VASP 6.6.1 was used with PBEsol+D3(BJ) for all entries. The table holds energy above the bulk and minimum direct gap. It covers 6 single layers.

| crystal | energy above the bulk (J/m²) | minimum direct gap (eV) |
|---|---|---|
| BiSbTe2Se | 0.77 | 0.961 |
| CdCl2 | 0.28 | 4.003 |
| MgAl2H8 | 0.49 | 4.740 |
| InSbTe2S | 0.65 | 0.826 |
| SnS2 | 0.51 | 1.829 |
| LiHO | 0.52 | 3.973 |

The minimum direct gap and the energy above the bulk tend to move in opposite directions. A larger minimum direct gap usually comes with a lower energy above the bulk. Not every pair fits. BiSbTe2Se has the larger minimum direct gap, 0.961 eV compared with 0.826 eV for InSbTe2S. Its energy above the bulk, 0.77 J/m², is higher than the 0.65 J/m² of InSbTe2S. The minimum direct gap of CdCl2 is 4.003 eV. The minimum direct gap of LiHO is 3.973 eV, nearly the same. The energy above the bulk is 0.28 J/m² for CdCl2 and 0.52 J/m² for LiHO.